# Calculated work function, surface energy, mean nearest-neighbour distance and band gap for a set of films that contain magnesium

The table below lists the work function, surface energy, mean nearest-neighbour distance and band gap of 13 films that contain magnesium, calculated with PBEsol in VASP.

| crystal | crystal structure | film | work function (eV) | surface energy (J/m²) | mean nearest-neighbour distance (Å) | band gap (eV) |
|---|---|---|---|---|---|---|
| Mg3Cd(111) | Cu3Au type | 7.6 Å | 3.9 | 0.64 | 3.1028 | 0.000 |
| Y2MgC2(11-20) | P-6m2 | 5.6 Å | 3.3 | 1.34 | 2.2324 | 0.000 |
| MgIn(110) | P4/mmm | 13.7 Å | 4.0 | 0.68 | 3.1473 | 0.000 |
| MgZrInRu(110) | P4mm | 9.3 Å | 4.2 | 1.50 | 2.7308 | 0.000 |
| MgBC(11-20) | P-6m2 | 7.1 Å | 3.4 | 1.76 | 1.8597 | 0.000 |
| Mg2Au3(0001) | P-3m1 | 11.2 Å | 3.6 | 0.78 | 2.6936 | 0.000 |
| MgSiN2(10-10) | R-3m | 5.7 Å | 5.1 | 3.72 | 1.8842 | 0.000 |
| MgNi(110) | CsCl type | 8.5 Å | 3.9 | 1.30 | 2.5564 | 0.000 |
| Mg4Ni3(001) | C2/m | 5.3 Å | 4.1 | 1.29 | 2.4341 | 0.000 |
| MgPdO2(10-10) | R-3m | 5.3 Å | 5.2 | 0.74 | 1.9470 | 0.000 |
| MgZr(11-20) | R-3m | 9.1 Å | 3.5 | 1.43 | 2.9466 | 0.000 |
| Mg3Sn(0001) | P6_3/mmc | 7.8 Å | 3.7 | 0.57 | 3.1274 | 0.000 |
| LuYMgAl(110) | F-43m | 5.1 Å | 3.7 | 1.24 | 3.0219 | 0.000 |

Of all the crystals in the table, MgIn(110) has the largest mean nearest-neighbour distance (3.1473 Å) and MgBC(11-20) has the smallest mean nearest-neighbour distance (1.8597 Å). Crystals with a higher surface energy tend to have a smaller mean nearest-neighbour distance, though not without exceptions. The rule does not hold for every pair. Although MgZr(11-20) has the higher surface energy (1.43 J/m², compared with 0.74 J/m² for MgPdO2(10-10)), its mean nearest-neighbour distance of 2.9466 Å is larger than the 1.9470 Å of MgPdO2(10-10).